Values of mean nearest-neighbour distance, density of states near the Fermi level and Fermi velocity for crystals of two elements

Here we look at 7 crystals of two elements. For each one the table gives mean nearest-neighbour distance, density of states near the Fermi level and Fermi velocity, calculated with PBE+SOC using the unnamed plane-wave code.

```
crystal   structure  mean nearest-neighbour distance (Å)  DOS within 0.2 eV of the Fermi level (states/eV per atom)  mean Fermi velocity (×10⁵ m/s)
YbTe      rock salt                                 3.13                                                       1.20                             1.0
BaSr3         Fm-3m                                 4.18                                                       1.41                             2.3
ZrSi2        I4/mmm                                 2.67                                                       0.80                             4.6
TaMo           Cmmm                                 2.76                                                       0.72                             6.4
AgAu3    Cu3Au type                                 2.93                                                       0.28                             9.3
HfN       rock salt                                 2.27                                                       0.31                            10.5
LiAu      CsCl type                                 2.69                                                       0.23                            11.1
```

For most crystals here, the Fermi velocity and the density of states near the Fermi level change in opposite directions. A higher Fermi velocity usually comes with a lower density of states near the Fermi level. The tendency does not hold everywhere. Take BaSr3 and YbTe. The Fermi velocity of BaSr3 is 2.3 ×10⁵ m/s and that of YbTe is 1.0 ×10⁵ m/s, so BaSr3 has the higher Fermi velocity. Even so, the density of states near the Fermi level of BaSr3 is higher than that of YbTe, 1.41 states/eV per atom compared with 1.20 states/eV per atom. BaSr3 has the highest density of states near the Fermi level in the table, 1.41 states/eV per atom. At the other end, LiAu has the lowest density of states near the Fermi level, 0.23 states/eV per atom.